# Elastic constant C44, elastic constant C13 and bulk modulus across crystals that contain nitrogen

Below are elastic constant C44, elastic constant C13 and bulk modulus of 11 crystals that contain nitrogen, calculated with PET-OMat-S using UPET.

```
crystal      structure  C44 (GPa)  C13 (GPa)  bulk modulus (GPa)
Mn3Co3Ni2N2      P-4m2         64       33.0                 109
TiVMo2N4         P-6m2        182      183.7                 333
Sc4GaN5           I4/m        148      112.5                 191
RbAgC2N2           R-3          3       11.6                  10
Ti2Ru2CN         I-4m2         54      127.4                 200
Sc5Al2InN8       I-4m2         70      120.2                 145
Ti2AlN        P6_3/mmc        120       86.6                 145
YAlGa2N4         P-42m         72      115.8                 147
Al2In3Sb4N         R3m         19       27.1                  44
Hf4CN2           I-4m2        120      113.3                 218
Sr6SbPN2        P4/mmm         34       17.0                  47
```

TiVMo2N4 tops the table in bulk modulus with 333 GPa, while RbAgC2N2 sits at the bottom with 10 GPa. The elastic constant C13 and the bulk modulus tend to move together: higher elastic constant C13, higher bulk modulus. Sc5Al2InN8 and Sc4GaN5 go against this: Sc5Al2InN8 has the higher elastic constant C13 (120.2 GPa vs 112.5 GPa), yet its bulk modulus is lower (145 GPa vs 191 GPa). Split the table: the 3 crystals that contain titanium average 226 GPa in bulk modulus, the others 114 GPa.